We calculate the Debye temperature and minimum optical phonon frequency of 12 crystals of space group Cm with MACE-MPA-0 in MACE, and the table below gives the results.

```
crystal      elastic Debye temperature (K)  min. optical phonon at Γ (cm⁻¹)
NbWSi3Ge                               558                              138
MgTi2ZnO6                              514                              103
Nb3Si4Ge2C5                            500                               79
TaNb3As4                               436                              105
Y2TiSiO7                               439                              108
Al5CoPt                                345                               64
Mg2ZnCdTe4                             180                               32
Y2TaAsO8                               480                               92
Al5CoNi                                374                               97
MnCoPd2                                326                               90
Si7Ge8Sn                               353                               58
Si3Ge9Sn4                              265                               44
```

As a tendency, the table pairs a higher Debye temperature with a higher minimum optical phonon frequency. The tendency does not hold for Nb3Si4Ge2C5 and TaNb3As4. Although Nb3Si4Ge2C5 has the higher Debye temperature of the two, 500 K against 436 K, its minimum optical phonon frequency of 79 cm⁻¹ is lower than the 105 cm⁻¹ of TaNb3As4. A second exception involves MgTi2ZnO6 and Y2TiSiO7: MgTi2ZnO6 has the higher Debye temperature (514 K against 439 K), yet its minimum optical phonon frequency is lower than that of Y2TiSiO7 (103 cm⁻¹ against 108 cm⁻¹). Of all entries, NbWSi3Ge shows the highest Debye temperature (558 K) and Mg2ZnCdTe4 the lowest Debye temperature (180 K).